Below are 15 crystals of space group R3m with their elastic constant C12, maximum zone-centre phonon frequency without LO shift and minimum optical phonon frequency, calculated with GFN1-xTB using tblite.

```json
[
  {"crystal": "AlB4As4N", "C12 (GPa)": 69, "max. phonon at Γ, no LO shift (cm⁻¹)": 828.05, "min. optical phonon at Γ (cm⁻¹)": 74.9},
  {"crystal": "GeSnC12", "C12 (GPa)": 182, "max. phonon at Γ, no LO shift (cm⁻¹)": 1235.30, "min. optical phonon at Γ (cm⁻¹)": 74.5},
  {"crystal": "Si3Ge7", "C12 (GPa)": 49, "max. phonon at Γ, no LO shift (cm⁻¹)": 376.59, "min. optical phonon at Γ (cm⁻¹)": 42.9},
  {"crystal": "InBi3Te3", "C12 (GPa)": 43, "max. phonon at Γ, no LO shift (cm⁻¹)": 162.50, "min. optical phonon at Γ (cm⁻¹)": 40.9},
  {"crystal": "Al2Ga5As5P2", "C12 (GPa)": 40, "max. phonon at Γ, no LO shift (cm⁻¹)": 359.70, "min. optical phonon at Γ (cm⁻¹)": 31.0},
  {"crystal": "Si5Sn3", "C12 (GPa)": 44, "max. phonon at Γ, no LO shift (cm⁻¹)": 492.42, "min. optical phonon at Γ (cm⁻¹)": 31.0},
  {"crystal": "Ge5Sn2C", "C12 (GPa)": 62, "max. phonon at Γ, no LO shift (cm⁻¹)": 591.84, "min. optical phonon at Γ (cm⁻¹)": 29.6},
  {"crystal": "Al3In2AsP4", "C12 (GPa)": 50, "max. phonon at Γ, no LO shift (cm⁻¹)": 424.16, "min. optical phonon at Γ (cm⁻¹)": 27.4},
  {"crystal": "Al2Ga2SbAs3", "C12 (GPa)": 43, "max. phonon at Γ, no LO shift (cm⁻¹)": 338.53, "min. optical phonon at Γ (cm⁻¹)": 25.4},
  {"crystal": "GaIn4AsP4", "C12 (GPa)": 48, "max. phonon at Γ, no LO shift (cm⁻¹)": 362.91, "min. optical phonon at Γ (cm⁻¹)": 24.8},
  {"crystal": "GaIn4As2P3", "C12 (GPa)": 48, "max. phonon at Γ, no LO shift (cm⁻¹)": 359.88, "min. optical phonon at Γ (cm⁻¹)": 23.6},
  {"crystal": "Ge5Sn4Pb", "C12 (GPa)": 45, "max. phonon at Γ, no LO shift (cm⁻¹)": 237.62, "min. optical phonon at Γ (cm⁻¹)": 20.4},
  {"crystal": "Al2In5As3P4", "C12 (GPa)": 48, "max. phonon at Γ, no LO shift (cm⁻¹)": 362.98, "min. optical phonon at Γ (cm⁻¹)": 14.9},
  {"crystal": "In4BiAsP2", "C12 (GPa)": 44, "max. phonon at Γ, no LO shift (cm⁻¹)": 318.66, "min. optical phonon at Γ (cm⁻¹)": 12.0},
  {"crystal": "Si3Sn5", "C12 (GPa)": 50, "max. phonon at Γ, no LO shift (cm⁻¹)": 354.37, "min. optical phonon at Γ (cm⁻¹)": 10.2}
]
```

The highest elastic constant C12 belongs to GeSnC12 (182 GPa), the lowest elastic constant C12 to Al2Ga5As5P2 (40 GPa). On the whole, the maximum zone-centre phonon frequency without LO shift and the elastic constant C12 rise together, though not in every case.

The tendency does not hold for Si5Sn3 and Si3Sn5. With 492.42 cm⁻¹, Si5Sn3 has a higher maximum zone-centre phonon frequency without LO shift than Si3Sn5 (354.37 cm⁻¹), while its elastic constant C12, 44 GPa, is lower than that of Si3Sn5 (50 GPa). Al2Ga5As5P2 and Ge5Sn4Pb break the pattern too. With 359.70 cm⁻¹, Al2Ga5As5P2 has the higher maximum zone-centre phonon frequency without LO shift of the two, while Ge5Sn4Pb has 237.62 cm⁻¹. Even so, Al2Ga5As5P2 has the lower elastic constant C12: 40 GPa, compared with 45 GPa for Ge5Sn4Pb. Averaged over the 4 crystals that contain germanium, the elastic constant C12 is 84 GPa. For the others it is 48 GPa.